# Transverse speed of sound, mean nearest-neighbour distance and effective hole mass for a set of crystals of space group Pmm2: calculated values

The table below lists the transverse speed of sound, mean nearest-neighbour distance and effective hole mass of 15 crystals of space group Pmm2, calculated with PBEsol in GPAW. The mean atomic mass requires no calculation of the crystal, as it is fixed by the chemical formula.

| crystal | transverse speed of sound (km/s) | mean atomic mass (u) | mean nearest-neighbour distance (Å) | hole mass (mₑ) |
|---|---|---|---|---|
| Cd4Te3S | 1.6 | 108 | 2.6645 | 0.141 |
| ZnCdTeSe | 1.8 | 96 | 2.5589 | 0.145 |
| Zn3HgTe2Se2 | 1.9 | 101 | 2.5342 | 0.095 |
| Mg3CdTe2SeS | 1.9 | 69 | 2.5823 | 0.609 |
| MgZnTeSe | 2.0 | 74 | 2.5452 | 0.309 |
| Al2In2Sb3P | 2.4 | 85 | 2.5732 | 0.109 |
| YAgSO | 2.5 | 61 | 2.2871 | 1.040 |
| AlInAsP | 2.9 | 62 | 2.4510 | 0.185 |
| BaZr2PbO6 | 3.2 | 62 | 2.1615 | 0.694 |
| Al8As7P | 3.4 | 48 | 2.4390 | 0.243 |
| Al4SbAsP2 | 3.4 | 46 | 2.4350 | 0.365 |
| Si11Ge | 4.8 | 32 | 2.3579 | 0.209 |
| Si3PbC4 | 4.9 | 42 | 1.9292 | 0.664 |
| B4SbAsP2 | 5.2 | 38 | 2.0238 | 0.264 |
| Si3SnC4 | 5.8 | 31 | 1.9191 | 0.612 |

Across the table, the mean atomic mass tends to decrease as the transverse speed of sound increases, though not in every case. Not every pair follows the trend, however. Al2In2Sb3P has a higher transverse speed of sound than Mg3CdTe2SeS, with 2.4 km/s compared with 1.9 km/s, but its mean atomic mass of 85 u is higher than the 69 u of Mg3CdTe2SeS. The highest transverse speed of sound in the table belongs to Si3SnC4 (5.8 km/s), the lowest to Cd4Te3S (1.6 km/s).